# Point defects in crystals that contain tellurium, calculated distance to the site's neighbours and change in volume per atom

For 10 point defects in crystals that contain tellurium, the distance to the site's neighbours and change in volume per atom were computed at the SevenNet-l3i5 level in SevenNet 0.13.0 and are listed here.

| crystal | crystal structure | defect | mean distance to neighbours (Å) | change in volume (%) |
|---|---|---|---|---|
| Zn4TeSe3 | P-43m | P-doped, cell of 32 atoms | 2.3284 | -1.9 |
| Cu3TeS3Cl | R3m | Se-doped, +0.8% biaxial strain in the (0001) plane, cell of 32 atoms | 2.3954 | -0.3 |
| Hg5Te3Se2 | R3m | Ga-doped, cell of 30 atoms | 2.7033 | -0.9 |
| Sn4TeSe2S5 | Cm | As-doped, cell of 24 atoms | 2.7250 | -1.0 |
| ZnTe | zinc blende | Mn-doped, cell of 32 atoms | 2.7379 | 0.4 |
| HgTe | zinc blende | 6.25% Bi | 2.8745 | 0.1 |
| ZnCdTe2 | R3m | Sb-doped, cell of 28 atoms | 3.0143 | 2.4 |
| Cu2HgSnTe4 | I-42m | 10% Pb | 3.0858 | 2.8 |
| Pb8Te3Se5 | P2/m | Li-doped, cell of 32 atoms | 3.0947 | -1.8 |
| BaTe | rock salt | S-doped, cell of 32 atoms | 3.3507 | -1.4 |

The largest distance to the site's neighbours in the table was found for S-doped BaTe, at 3.3507 Å. The smallest distance to the site's neighbours was that of P-doped Zn4TeSe3, at 2.3284 Å. The distance to the site's neighbours did not follow the change in volume per atom in any clear way here.